The table below lists 11 crystals that contain bromine with their maximum zone-centre phonon frequency without LO shift, formation energy and elastic constant C11, all calculated with PET-OMAD-S in UPET.

```
crystal         structure  max. phonon at Γ, no LO shift (cm⁻¹)  formation energy (eV/atom)  C11 (GPa)
CuBr          zinc blende                                142.33                      −0.310         61
Mg2PbPBr3          P4/mmm                                219.55                      −0.899        100
RbBr            rock salt                                 83.94                      −1.844         31
Ag3BrCl2           I4/mmm                                179.72                      −0.398         64
Ca5Br8Cl2            P4/n                                224.07                      −2.211         62
Cs2InAuBr6         P4/mmm                                195.61                      −1.173         61
NaBr            rock salt                                135.35                      −1.661         45
Ca6As2Br3Cl3        P-4m2                                236.14                      −1.964         92
Cs2IBr             P4/mmm                                 76.15                      −1.765         17
K4PBr                R-3m                                216.13                      −0.722         23
Cs2AuPBr6          P4/mmm                                215.77                      −0.984         69
```

The formation energy is highest for CuBr (−0.310 eV/atom) and lowest for Ca5Br8Cl2 (−2.211 eV/atom). We see no clear link between the maximum zone-centre phonon frequency without LO shift and the formation energy for these crystals.